Calculated electron affinity and surface energy of films with (010) faces that contain arsenic

For each of 16 films with (010) faces that contain arsenic, the electron affinity and surface energy given in the table were obtained from PBEsol calculations carried out with GPAW.

```
crystal           crystal structure    film  electron affinity (eV)  surface energy (J/m²)
AlGa4SbAs4(010)                  Cm   4.1 Å                     3.7                  0.559
Al2InSbAs2(010)                Imm2   4.2 Å                     3.8                  0.551
Ga4InSb2As3(010)                 Cm   4.2 Å                     3.8                  0.482
Al5As4P(010)                     Cm   4.0 Å                     3.8                  0.693
Al3InBi3As(010)                  Cm   8.9 Å                     4.0                  0.409
AlIn4As2P3(010)                  Cm   8.3 Å                     4.0                  0.675
Ga5InAs6(010)                    Cm  12.2 Å                     4.1                  0.672
CdAs(010)                      Pbca  11.7 Å                     4.2                  0.530
In3Sb2As(010)                  Imm2  13.5 Å                     4.3                  0.449
Al3Ga2InAs6(010)                 Cm  18.3 Å                     4.3                  0.743
Al3SbAs2(010)                  Imm2  12.4 Å                     4.4                  0.802
Al2InAsP2(010)                 Imm2  12.0 Å                     4.5                  0.984
TiWAsP(010)                    Imm2   6.6 Å                     4.6                  2.378
AlGa2In2As5(010)                 Cm   6.2 Å                     4.8                  0.684
RuAs2(010)                     Pnnm  12.3 Å                     4.9                  1.653
TaNbAs2(010)                   Imm2   3.4 Å                     4.9                  1.978
```

The highest surface energy in the table belongs to TiWAsP(010), with 2.378 J/m². At the other end of the range lies Al3InBi3As(010), with 0.409 J/m². For most pairs of crystals in the table, the one with the larger electron affinity also has the higher surface energy. One departure from the trend concerns In3Sb2As(010) and Al5As4P(010). With 4.3 eV against 3.8 eV, In3Sb2As(010) has the larger electron affinity, but its surface energy (0.449 J/m²) is lower than that of Al5As4P(010) (0.693 J/m²).